**Results for point defects in crystals that contain tin: defect formation energy and maximum shift of a host atom**

Here we collect defect formation energy and maximum shift of a host atom of 18 point defects in crystals that contain tin, each value calculated with MACE-MPA-0+D3(BJ) using MACE 0.3.16.

| crystal | crystal structure | defect | defect formation energy (eV) | max. shift of a host atom (Å) |
|---|---|---|---|---|
| HfSn2SeS5 | P3m1 | Hf-on-Sn antisite (next to 6 S), cell of 36 atoms | −3.15 | 0.03 |
| PtSnS4 | P3m1 | S-on-Pt antisite, cell of 24 atoms | 2.12 | 0.06 |
| Zn2SnO4 | spinel | Zn-on-Sn antisite, cell of 28 atoms | 2.89 | 0.07 |
| ZrHf2SnO8 | Pmmm | O vacancy (next to 2 Hf and 1 Zr), cell of 23 atoms | 6.03 | 0.08 |
| SnS2 | CdI2 type | S-on-Sn antisite, cell of 27 atoms | 3.93 | 0.13 |
| GeSnO4 | Pmn2_1 | O vacancy (next to 3 Ge), cell of 23 atoms | 4.56 | 0.14 |
| PtSnSe2S2 | P3m1 | Sn-on-S antisite (site 1 of 2), cell of 24 atoms | 1.66 | 0.16 |
| Cu2ZnSnS4 | I-42m | Cu-on-Sn antisite, cell of 32 atoms | 1.35 | 0.17 |
| Si5SnC6 | P3m1 | C-on-Si antisite (site 3 of 5), cell of 48 atoms | 4.52 | 0.21 |
| MgZnSn2O6 | R3 | O vacancy (site 1 of 2), cell of 39 atoms | 4.49 | 0.25 |
| SnO2 | I4/m | Sn vacancy, cell of 35 atoms | 5.30 | 0.41 |
| Pt2SnSe3S3 | P3m1 | Sn interstitial, cell of 37 atoms | 0.45 | 0.41 |
| Sr2HfSnO6 | I4/m | Hf-on-Sr antisite, cell of 30 atoms | 3.42 | 0.44 |
| TiSnPb2O6 | Amm2 | O vacancy (site 2 of 5), cell of 29 atoms | 3.24 | 0.67 |
| TiSnSeS3 | P3m1 | O interstitial, cell of 25 atoms | −1.28 | 0.77 |
| HfSnSe4 | P-3m1 | Sn vacancy, cell of 23 atoms | 2.85 | 0.94 |
| ZrSn3Se5S3 | Pm | S vacancy (next to 1 Sn and 2 Zr), cell of 23 atoms | 2.36 | 1.00 |
| HfSnSe2S2 | P3m1 | Hf vacancy, −3.6% biaxial strain in the (0001) plane, cell of 23 atoms | 6.54 | 1.03 |

We find no clear link between the defect formation energy and the maximum shift of a host atom for these crystals. The maximum shift of a host atom is largest for the Hf vacancy in HfSnSe2S2 (1.03 Å) and smallest for the Hf-on-Sn antisite in HfSn2SeS5 (0.03 Å). Mean maximum shift of a host atom: 0.62 Å for the 7 crystals that contain selenium, 0.24 Å for all others. Defect energies refer to neutral defects, with atoms exchanged with the pure elements.